Calculated lattice parameter a and bulk modulus of crystals of space group Pm-3m that contain iodine

This table holds calculated lattice parameter a and bulk modulus for 9 crystals of space group Pm-3m that contain iodine. The calculations used PET-OMAD-S and were run in UPET.

```
crystal	a (Å)	bulk modulus (GPa)
Li4H3I	5.007	30.9
Rb3LiI4	7.082	12.0
Na4IF3	5.425	28.6
K4HI3	6.853	13.1
Rb3KI4	7.231	10.5
CsRb3I4	7.393	9.2
K3NaI4	6.879	13.2
RbK3I4	7.084	11.0
Rb4ICl3	6.795	14.0
```

Li4H3I and CsRb3I4 mark the two ends of the bulk modulus range. The value is 30.9 GPa for Li4H3I and 9.2 GPa for CsRb3I4. A larger lattice parameter a tends to go with a lower bulk modulus. This is a tendency, not a strict rule. K3NaI4 and K4HI3 go against this tendency. K3NaI4 has the larger lattice parameter a of the two (6.879 Å against 6.853 Å). Yet its bulk modulus is higher: 13.2 GPa against 13.1 GPa. Averaged over the 5 crystals that contain rubidium, the bulk modulus is 11.3 GPa. Over the remaining crystals it is 21.4 GPa.